For 9 crystals that contain sulfur, we calculated effective electron masses with LDA as implemented in GPAW, and the results are collected below. Before these calculations, the crystal structures were relaxed with a different method, PBE+D3(BJ). The mean atomic mass column is not a result of the calculations but follows from the formula.

| crystal | structure | mean atomic mass (u) | electron mass (mₑ) |
|---|---|---|---|
| Hf2SeS3 | P3m1 | 88.7 | 0.51 |
| Pt2SnS6 | P-31m | 77.9 | 0.73 |
| Sb8Te5S7 | Pm | 91.8 | 0.27 |
| WMoSeS3 | P3m1 | 75.8 | 0.63 |
| WSeS | P-3m1 | 98.3 | 0.49 |
| BeSnS2 | Cm | 48.0 | 0.48 |
| PtSnS4 | P2/m | 73.7 | 0.47 |
| HfSn3SeS7 | P3m1 | 69.8 | 0.48 |
| ZrS2 | CdI2 type | 51.8 | 0.53 |

For these crystals, the effective electron mass does not follow the mean atomic mass in any consistent way. For the effective electron mass, the extremes are Pt2SnS6 (0.73 mₑ) and Sb8Te5S7 (0.27 mₑ).